This table lists the formation energy, minimum optical phonon frequency, shear modulus and bulk modulus of 9 crystals of space group C2/m that contain rhodium. The values were calculated with MACE-MPA-0 in MACE.

| crystal | formation energy (eV/atom) | min. optical phonon at Γ (cm⁻¹) | shear modulus (GPa) | bulk modulus (GPa) |
|---|---|---|---|---|
| LiAg3Rh2O6 | −0.8292 | 80.83 | 36.97 | 92 |
| Sr4RhSbO8 | −2.3169 | 73.93 | 57.44 | 105 |
| Sr4NbRhO8 | −2.6196 | 56.43 | 59.34 | 117 |
| Al4CuRh | −0.4196 | 71.61 | 47.28 | 133 |
| Al3Ni2Rh | −0.7855 | 93.97 | 67.93 | 177 |
| Fe3Ni8Rh | −0.0751 | 115.40 | 99.19 | 209 |
| Co2Rh | 0.0669 | 102.35 | 109.35 | 212 |
| Pd2RhIr | 0.1026 | 98.93 | 104.79 | 238 |
| Ni2Rh3 | 0.0369 | 118.63 | 107.04 | 238 |

The formation energy ranges from −2.6196 eV/atom for Sr4NbRhO8 to 0.1026 eV/atom for Pd2RhIr. The bulk modulus and the formation energy seem to rise together. There may be exceptions to this. One exception can be seen when Sr4NbRhO8 is compared with LiAg3Rh2O6. Sr4NbRhO8 has the higher bulk modulus, 117 GPa against 92 GPa. But its formation energy is lower, −2.6196 eV/atom against −0.8292 eV/atom.